## Table of point defects in crystals that contain tin with their maximum shift of a host atom, maximum gap near the Fermi level and defect formation energy

Calculations with PBEsol, run in the unnamed code, provide the maximum shift of a host atom, maximum gap near the Fermi level and defect formation energy of the 11 point defects in crystals that contain tin in the table below.

```
crystal     crystal structure                                             defect  max. shift of a host atom (Å)  max. gap near the Fermi level (eV)  defect formation energy (eV)
Si2Ge3SnN8                 Pm  Sn-on-Ge antisite (site 3 of 3), cell of 28 atoms                           0.21                                2.01                          1.44
SnS2                        –                Sn vacancy, sheet, cell of 35 atoms                           0.78                                0.90                          4.03
Al4SnO8                  C2/m         O vacancy (next to 4 Al), cell of 38 atoms                           0.24                                2.04                          6.61
SnO2                 P4_2/mnm                   F interstitial, cell of 25 atoms                           0.36                                0.51                          1.17
Zn3CdSn2O8                 Pm                   O interstitial, cell of 29 atoms                           0.68                                0.67                          1.48
Si4SnC5                   R3m   C-on-Si antisite (site 4 of 4), cell of 30 atoms                           0.24                                0.25                          4.07
BeSnAsP                    Cc                       As vacancy, cell of 31 atoms                           0.40                                0.36                          1.93
Os3Sn15O14                 Cm         O vacancy (site 6 of 10), cell of 31 atoms                           0.36                                1.42                          3.54
HfSn3O8                  C222                  Hf interstitial, cell of 37 atoms                           1.74                                1.26                          0.35
SiGe4SnN8                 R3m         Ge vacancy (4-fold site), cell of 27 atoms                           0.22                                0.83                          8.26
SnSiO4                   Cmmm                   O interstitial, cell of 25 atoms                           0.71                                2.25                          1.74
```

The smallest maximum gap near the Fermi level belongs to the C-on-Si antisite in Si4SnC5 (0.25 eV), the largest maximum gap near the Fermi level to the O interstitial in SnSiO4 (2.25 eV). In this table, the maximum gap near the Fermi level and the defect formation energy show no clear relation.